# Table of density of states near the Fermi level and change in volume per atom for point defects in crystals that contain aluminium

Here you'll find 8 point defects in crystals that contain aluminium. For each, the density of states near the Fermi level and change in volume per atom were calculated with BEEF-vdW in VASP 6.6.1.

| crystal | crystal structure | defect | DOS within 0.4 eV of the Fermi level (states/eV per atom) | change in volume (%) |
|---|---|---|---|---|
| AlRu | CsCl type | 6.25% As | 0.649 | 1.04 |
| NbAlCo2 | Heusler | Ir-doped, cell of 32 atoms | 0.426 | 1.30 |
| AlRh | CsCl type | Pt-doped, cell of 32 atoms | 0.416 | 0.54 |
| Al | fcc | Sb-doped, cell of 36 atoms | 0.399 | 2.22 |
| AlNi | CsCl type | In-doped, cell of 32 atoms | 0.396 | 3.66 |
| AlPt2 | Pnma | 12.5% Pd | 0.369 | −0.18 |
| NbAl5Ni2 | I4/mmm | Fe-doped, cell of 32 atoms | 0.332 | −0.22 |
| Al3Cu2 | P-3m1 | Sn-doped, cell of 30 atoms | 0.301 | 2.94 |

There is no clear connection between the density of states near the Fermi level and the change in volume per atom for these crystals. Among these, AlRu with 6.25% As has the highest density of states near the Fermi level (0.649 states/eV per atom) and Sn-doped Al3Cu2 has the lowest density of states near the Fermi level (0.301 states/eV per atom).